The calculations cover 8 crystals with the zinc-blende structure. They were run with PBE in GPAW. The table collects the resulting band gaps. Before these calculations, all structures had been relaxed with PBEsol. Note the difference in origin: the mean atomic mass is set by the formula, while the other values are calculated.

| crystal | band gap (eV) | mean atomic mass (u) |
|---|---|---|
| NiGe | 0.00 | 65.7 |
| InAs | 0.00 | 94.9 |
| HfN | 0.00 | 96.2 |
| GaSb | 0.15 | 95.7 |
| CuBr | 0.27 | 71.7 |
| CdTe | 0.79 | 120.0 |
| SiC | 1.38 | 20.0 |
| MgTe | 2.35 | 76.0 |

Compare the band gap with the mean atomic mass. No clear pattern connects the two in this table.